**Computed elastic constant C13, Debye temperature and phonon-limited resistivity at 300 K across crystals of three elements**

Table of elastic constant C13, Debye temperature and phonon-limited resistivity at 300 K, calculated with PBEsol in the unnamed plane-wave code, covering 16 crystals of three elements.

```
crystal   structure  C13 (GPa)  elastic Debye temperature (K)  resistivity from phonons at 300 K (μΩ cm)
Nb3CN           R3m      197.3                          546.3                                      38.50
Ta2CuW       P4/mmm      163.7                          281.8                                      27.94
InNi2Cu      I4/mmm      148.2                          359.6                                       4.44
NbAl5Ni4     P4/mmm      142.9                          516.3                                      12.81
Ta2Al5Rh     P4/mmm       99.6                          416.6                                      69.62
WMoC            R3m      226.1                          473.6                                      12.12
CdAg2Au       P-3m1       87.5                          197.0                                       3.91
TiCoAg2        P4mm      126.8                          280.8                                      39.16
TaNiGe       P6_3mc      119.8                          379.1                                      43.84
NiCu2Pt      I4/mmm      187.0                          317.4                                       6.84
Ti2AsC         R-3m      139.2                          396.3                                      67.80
Al2RhIr        P3m1       93.0                          347.3                                      15.20
HfTi3C4      P4/mmm      113.0                          760.0                                      18.37
ZrTaGe2        R-3m      121.8                          320.0                                      45.95
Zr4CN3       I4/mmm      108.1                          701.0                                      13.29
Nb6CN2        P-31m      189.7                          551.2                                      24.37
```

The highest elastic constant C13 in the table is that of WMoC (226.1 GPa), the lowest that of CdAg2Au (87.5 GPa). Plotted against the elastic constant C13, the Debye temperature would show no clear pattern for these entries. Averaged over the 3 crystals that contain niobium, the elastic constant C13 is 176.6 GPa. The remaining crystals average 133.4 GPa.